# Crystals that contain manganese and their calculated degree of spin polarisation near the Fermi level, density of states near the Fermi level and net spin moment per atom

The following table reports calculated degree of spin polarisation near the Fermi level, density of states near the Fermi level and net spin moment per atom for 14 crystals that contain manganese. The calculations were made with LDA (VWN), and FLEUR was used throughout. Before these calculations, the structures were relaxed with a different method, PBEsol. The mean atomic mass is not a result of the calculations. It follows directly from the chemical formula.

```json
[
  {"crystal": "Mn2Co", "structure": "Fmmm", "mean atomic mass (u)": 56.3, "degree of spin polarisation (%)": 6.0, "DOS within 0.2 eV of the Fermi level (states/eV per atom)": 2.04, "net moment per atom (μB)": 1.0},
  {"crystal": "MnCo2Ni4Pd", "structure": "P-4m2", "mean atomic mass (u)": 64.2, "degree of spin polarisation (%)": 29.4, "DOS within 0.2 eV of the Fermi level (states/eV per atom)": 1.48, "net moment per atom (μB)": 1.1},
  {"crystal": "Mn3Pt", "structure": "Cu3Au type", "mean atomic mass (u)": 90.0, "degree of spin polarisation (%)": 11.6, "DOS within 0.2 eV of the Fermi level (states/eV per atom)": 1.42, "net moment per atom (μB)": 0.3},
  {"crystal": "Mn3Fe5", "structure": "Cmm2", "mean atomic mass (u)": 55.5, "degree of spin polarisation (%)": 38.0, "DOS within 0.2 eV of the Fermi level (states/eV per atom)": 1.38, "net moment per atom (μB)": 1.5},
  {"crystal": "Mn2Co2Ni3Pd", "structure": "Pmm2", "mean atomic mass (u)": 63.8, "degree of spin polarisation (%)": 25.4, "DOS within 0.2 eV of the Fermi level (states/eV per atom)": 1.37, "net moment per atom (μB)": 1.1},
  {"crystal": "Mn3Si", "structure": "Fm-3m", "mean atomic mass (u)": 48.2, "degree of spin polarisation (%)": 59.2, "DOS within 0.2 eV of the Fermi level (states/eV per atom)": 1.15, "net moment per atom (μB)": 0.3},
  {"crystal": "Mn2Pd5Pt", "structure": "P4/mmm", "mean atomic mass (u)": 104.6, "degree of spin polarisation (%)": 18.4, "DOS within 0.2 eV of the Fermi level (states/eV per atom)": 1.15, "net moment per atom (μB)": 1.0},
  {"crystal": "MnFePdPt", "structure": "Cmmm", "mean atomic mass (u)": 103.1, "degree of spin polarisation (%)": 26.3, "DOS within 0.2 eV of the Fermi level (states/eV per atom)": 1.14, "net moment per atom (μB)": 1.7},
  {"crystal": "MnFe7", "structure": "Cmmm", "mean atomic mass (u)": 55.7, "degree of spin polarisation (%)": 42.0, "DOS within 0.2 eV of the Fermi level (states/eV per atom)": 1.09, "net moment per atom (μB)": 1.9},
  {"crystal": "MnFe2Ni5", "structure": "Cmmm", "mean atomic mass (u)": 57.5, "degree of spin polarisation (%)": 6.8, "DOS within 0.2 eV of the Fermi level (states/eV per atom)": 1.07, "net moment per atom (μB)": 1.3},
  {"crystal": "Mn2Au3Rh3", "structure": "P-4m2", "mean atomic mass (u)": 126.2, "degree of spin polarisation (%)": 38.6, "DOS within 0.2 eV of the Fermi level (states/eV per atom)": 1.04, "net moment per atom (μB)": 0.9},
  {"crystal": "Mn2Co3Au3", "structure": "P-4m2", "mean atomic mass (u)": 109.7, "degree of spin polarisation (%)": 43.4, "DOS within 0.2 eV of the Fermi level (states/eV per atom)": 0.88, "net moment per atom (μB)": 1.5},
  {"crystal": "Mn2Au3Ir3", "structure": "P-4m2", "mean atomic mass (u)": 159.7, "degree of spin polarisation (%)": 44.0, "DOS within 0.2 eV of the Fermi level (states/eV per atom)": 0.87, "net moment per atom (μB)": 0.9},
  {"crystal": "MnAg2N2", "structure": "P-3m1", "mean atomic mass (u)": 59.7, "degree of spin polarisation (%)": 38.0, "DOS within 0.2 eV of the Fermi level (states/eV per atom)": 0.45, "net moment per atom (μB)": 0.5}
]
```

Comparison of the mean atomic mass with the net spin moment per atom reveals no consistent tendency in either direction. Of the crystals listed, 4 contain iron. Their mean net spin moment per atom is 1.6 μB, compared with 0.9 μB for the others.